All values in the following table come from r2SCAN calculations in VASP 6.6.1 and give the effective hole mass and mean nearest-neighbour distance of 8 crystals of space group P2_1/c.

```
crystal  hole mass (mₑ)  mean nearest-neighbour distance (Å)
MnHO2               2.8                               1.3721
SnSiO4              1.4                               1.8184
Sb2O5               1.2                               1.9424
ZnSnN2              0.2                               2.0321
Sn2O3               1.4                               2.0833
Pb2O3               2.2                               2.1875
KSb                 1.5                               3.2136
CsSb                0.6                               3.3559
```

The largest mean nearest-neighbour distance in the table belongs to CsSb (3.3559 Å), and the smallest to MnHO2 (1.3721 Å). Knowing the effective hole mass of a crystal here does not tell you much about its mean nearest-neighbour distance, since the two are not related in any obvious way.